## Point defects in crystals that contain oxygen: calculated maximum gap near the Fermi level and maximum atomic spin moment

For this numerical experiment the maximum gap near the Fermi level and maximum atomic spin moment of 8 point defects in crystals that contain oxygen were calculated with RPBE, using Quantum ESPRESSO, and the results are collected in the following table. Before these calculations, the crystal structures had been relaxed with PBE.

| crystal | crystal structure | defect | max. gap near the Fermi level (eV) | max. spin moment of an atom (μB) |
|---|---|---|---|---|
| Mg2Zn3O5 | R3m | 20% N | 0.4 | 0.673 |
| K2TaNbO6 | Fm-3m | Ru-doped, cell of 40 atoms | 0.6 | 1.398 |
| KIO4 | I4_1/a | Cu interstitial, cell of 25 atoms | 1.0 | 0.441 |
| K3Ta2NbO9 | P-3m1 | Ta vacancy, cell of 29 atoms | 1.4 | 0.870 |
| MgZnGeO4 | C2/m | 12.5% N | 1.7 | 0.407 |
| GeO2 | P4_12_12 | Bi-doped, cell of 24 atoms | 2.1 | 0.244 |
| LaYNb2O8 | C2 | N-doped, cell of 24 atoms | 2.5 | 0.529 |
| ZrSiO4 | I4_1/a | 25% In | 4.0 | 0.073 |

On the whole, the maximum atomic spin moment is smaller where the maximum gap near the Fermi level is larger, even if not every pair of crystals follows this pattern. One pair that departs from this trend is N-doped LaYNb2O8 and MgZnGeO4 with 12.5% N. Although the maximum gap near the Fermi level of N-doped LaYNb2O8 is larger (2.5 eV compared with 1.7 eV), its maximum atomic spin moment of 0.529 μB is larger than the 0.407 μB found for MgZnGeO4 with 12.5% N. Of all the crystals listed, ZrSiO4 with 25% In shows the largest maximum gap near the Fermi level (4.0 eV) and Mg2Zn3O5 with 20% N the smallest (0.4 eV). If only the 3 crystals that contain potassium are considered, the average maximum gap near the Fermi level is 1.0 eV, whereas the other crystals give an average of 2.1 eV.